Using UPET 0.3.1 at the PET-OMat-S level, we calculated the volume per atom, Young's modulus, transverse speed of sound and longitudinal speed of sound of 12 crystals that contain cobalt. The table summarizes the results.

| crystal | volume per atom (Å³) | Young's modulus (GPa) | transverse speed of sound (km/s) | longitudinal speed of sound (km/s) |
|---|---|---|---|---|
| Co4N (Pm-3m) | 10.287 | 257.40 | 3.511 | 6.54 |
| CoNiRu2 (P3m1) | 12.530 | 298.33 | 3.312 | 6.02 |
| Co2Ni (I4/mmm) | 10.812 | 241.91 | 3.248 | 5.77 |
| Nb5VCoRh (Pmm2) | 16.321 | 228.41 | 3.189 | 6.00 |
| AlCo2Ge2 (P-3m1) | 13.688 | 170.81 | 3.058 | 5.70 |
| CoNi2Cu (P4mm) | 11.029 | 209.25 | 2.974 | 5.67 |
| Al2CoNi (Pmma) | 11.834 | 132.17 | 2.835 | 6.17 |
| NaCo4Sb12 (Im-3) | 22.694 | 122.00 | 2.572 | 4.43 |
| DyFeCo4 (P-6m2) | 13.862 | 154.15 | 2.551 | 4.83 |
| Ti3Co4Cu (R-3m) | 12.478 | 121.90 | 2.448 | 5.57 |
| CoNi2Pt3 (P2/m) | 13.359 | 232.84 | 2.382 | 4.46 |
| Co5Ni3SiGe3 (P3m1) | 11.522 | 90.28 | 1.929 | 4.91 |

A higher Young's modulus mostly goes with a higher transverse speed of sound. CoNi2Pt3 departs from this trend: its Young's modulus of 232.84 GPa exceeds the 132.17 GPa of Al2CoNi, yet its transverse speed of sound of 2.382 km/s is lower than the 2.835 km/s of Al2CoNi. With similar Young's moduli of 228.41 GPa and 232.84 GPa, Nb5VCoRh and CoNi2Pt3 still differ markedly in transverse speed of sound: 3.189 km/s against 2.382 km/s.